**Volume per atom and density of crystals that contain ruthenium**

Using ABINIT at the PBEsol level, the volume per atom and density were computed for 6 crystals that contain ruthenium, and the table below reports them. No calculation is needed for the mean atomic mass, since it follows from the formula alone.

| crystal | structure | mean atomic mass (u) | volume per atom (Å³) | density (g/cm³) |
|---|---|---|---|---|
| NbRu | P4/mmm | 97 | 15.49 | 10.40 |
| TaRu | P4/mmm | 141 | 15.46 | 15.15 |
| NbRu | Cmmm | 97 | 15.43 | 10.44 |
| NbRu3 | P-6m2 | 99 | 14.37 | 11.44 |
| VRu | CsCl type | 76 | 13.12 | 9.62 |
| RuB2 | Pmmn | 41 | 8.85 | 7.67 |

Looking at the density column, TaRu stands at the top with 15.15 g/cm³, whereas RuB2, at 7.67 g/cm³, has the lowest density of the table. For most pairs of crystals in the table, the one whose mean atomic mass is higher also has the higher density.